The density and volume per atom given here for 8 crystals of three elements were obtained by calculation, with PBE as the method and VASP as the code. While the other values are calculated, the mean atomic mass is simply obtained from the chemical formula.

| crystal | structure | mean atomic mass (u) | density (g/cm³) | volume per atom (Å³) |
|---|---|---|---|---|
| Cd4SeS3 | C2 | 78 | 4.79 | 27.1 |
| Al2GaN3 | I4/mmm | 28 | 5.17 | 8.9 |
| HfNbTe4 | P-6m2 | 130 | 7.84 | 27.6 |
| NdBi2S3 | P4/mmm | 110 | 7.77 | 23.4 |
| Lu4ZrO | F-43m | 135 | 8.27 | 27.0 |
| ZnBe5Se6 | P3m1 | 49 | 4.39 | 18.4 |
| ZrNb2N4 | P2/m | 48 | 6.42 | 12.3 |
| Ca2Al2O3 | I2_13 | 26 | 2.97 | 14.5 |

Looking at the density column, Lu4ZrO stands at the top with 8.27 g/cm³, whereas Ca2Al2O3, at 2.97 g/cm³, has the lowest density of the table. In general, a higher density goes along with a higher mean atomic mass in these crystals, with some exceptions. The comparison between Al2GaN3 and ZnBe5Se6 departs from this pattern, since Al2GaN3 has the higher density, 5.17 g/cm³ against 4.39 g/cm³, while its mean atomic mass is lower, 28 u against 49 u. The atoms of ZnBe5Se6 are heavier than those of Al2GaN3, yet ZnBe5Se6 is less dense. The reason lies in the volume, since each atom occupies 18.4 Å³ in ZnBe5Se6 and only 8.9 Å³ in Al2GaN3, and density follows from mass divided by volume per atom.